The following table holds 9 crystals of space group R-3c that contain oxygen. For each of them the volume per atom and lattice parameter c were calculated with LDA, and the program used was VASP 6.6.1.

| crystal | volume per atom (Å³) | c (Å) |
|---|---|---|
| La2O3 | 16.67 | 15.152 |
| LaAlO3 | 10.54 | 12.949 |
| Ba3NaBiO6 | 16.70 | 12.007 |
| LaScO3 | 12.74 | 13.587 |
| Sr3Te2O9 | 12.94 | 13.421 |
| SrSnO3 | 13.00 | 13.745 |
| LaCoO3 | 10.51 | 12.718 |
| TaCuO3 | 10.71 | 14.135 |
| LuYO3 | 13.14 | 13.843 |

For these crystals, the lattice parameter c does not rise or fall in any regular way with the volume per atom. With volumes per atom of 16.67 Å³ and 16.70 Å³, La2O3 and Ba3NaBiO6 are almost alike in this respect, yet the lattice parameter c is 15.152 Å for the one and 12.007 Å for the other. LDA usually gives volumes slightly smaller than measured, and so densities slightly too high.